Calculated density and volume per atom for crystals of space group F222

This table covers 12 crystals of space group F222. Listed are density and volume per atom, calculated at the PET-OMat-S level with UPET. Mean atomic mass comes directly from the chemical formula, not from the calculations.

| crystal | density (g/cm³) | volume per atom (Å³) | mean atomic mass (u) |
|---|---|---|---|
| HfNbGe4 | 9.05 | 17.175 | 93.7 |
| HfSiGe | 9.04 | 17.087 | 93.1 |
| TaVSi4 | 6.86 | 13.878 | 57.4 |
| SrYCo4C4 | 6.59 | 11.595 | 46.0 |
| ScVGe4 | 6.43 | 16.631 | 64.4 |
| AlIn2Sb2As | 6.31 | 25.218 | 95.8 |
| ZrSiGe | 6.05 | 17.558 | 64.0 |
| TiSiGe | 5.42 | 15.163 | 49.5 |
| TiNbSi4 | 4.83 | 14.498 | 42.2 |
| Ga2Si3Ge | 4.75 | 17.250 | 49.4 |
| TiNbAl4 | 4.12 | 16.686 | 41.5 |
| Na4SeSO8 | 2.82 | 13.905 | 23.6 |

In most pairs of crystals, the one with the higher density also has the higher mean atomic mass. TaVSi4 and AlIn2Sb2As do not fit this pattern. Density is higher for TaVSi4 (6.86 g/cm³ against 6.31 g/cm³), while its mean atomic mass is lower (57.4 u against 95.8 u). Density is mean atomic mass over volume per atom. For AlIn2Sb2As the mean atomic mass is higher than for TaVSi4, but the volume per atom is larger as well, 25.218 Å³ against 13.878 Å³. That makes AlIn2Sb2As the less dense of the two. The same deviation appears for SrYCo4C4 and ZrSiGe. With 6.59 g/cm³ against 6.05 g/cm³, the density of SrYCo4C4 is higher. Its mean atomic mass, 46.0 u, is nevertheless lower than that of ZrSiGe, 64.0 u. ZrSiGe is less dense than SrYCo4C4 despite its heavier atoms. Each atom of ZrSiGe occupies 17.558 Å³, compared with 11.595 Å³ for SrYCo4C4, and that accounts for the difference.

The calculations do not establish that all listed crystals can be made. Some exist only on paper.